# Calculated defect formation energy and maximum shift of a host atom for point defects in crystals that contain copper

The defect formation energy and maximum shift of a host atom of 12 point defects in crystals that contain copper were computed in UPET 0.3.1 at the PET-MAD-S 1.6 level and are listed here.

| crystal | crystal structure | defect | defect formation energy (eV) | max. shift of a host atom (Å) |
|---|---|---|---|---|
| BaCuAs | P6_3/mmc | As-on-Cu antisite, cell of 24 atoms | 0.1 | 0.22 |
| Al2CuSiN4 | P-6m2 | Al-on-Cu antisite, cell of 32 atoms | -5.2 | 0.48 |
| Cu3Se2 | P-42_1m | Se vacancy, cell of 29 atoms | 1.7 | 0.47 |
| Ta2Nb2Al10CuAg | I4/mmm | Al-on-Nb antisite, cell of 32 atoms | 1.9 | 0.22 |
| Cu | fcc | H interstitial, cell of 28 atoms | 0.3 | 0.03 |
| SrCuSb | P6_3/mmc | Sb-on-Cu antisite, cell of 24 atoms | 1.2 | 0.32 |
| Al3Cu2 | P-3m1 | C interstitial, cell of 31 atoms | 2.2 | 0.36 |
| Y3ScCu4 | Im-3m | Sc vacancy, cell of 31 atoms | 1.9 | 0.28 |
| Cu3P | P-3c1 | Cu-on-P antisite, cell of 24 atoms | 0.8 | 0.49 |
| CuPt | P4/mmm | H interstitial, cell of 25 atoms | 0.5 | 0.15 |
| AlCu2Ag2 | I4mm | Al-on-Cu antisite (13-fold site), cell of 25 atoms | -0.5 | 0.07 |
| AlCu | R-3m | C interstitial, cell of 33 atoms | 1.8 | 0.39 |

Of all entries, the Cu-on-P antisite in Cu3P reaches the largest maximum shift of a host atom (0.49 Å) and the H interstitial in Cu the smallest (0.03 Å). No clear link between the defect formation energy and the maximum shift of a host atom appears in these data. All defects are neutral, with energies given for atoms exchanged with the pure elements.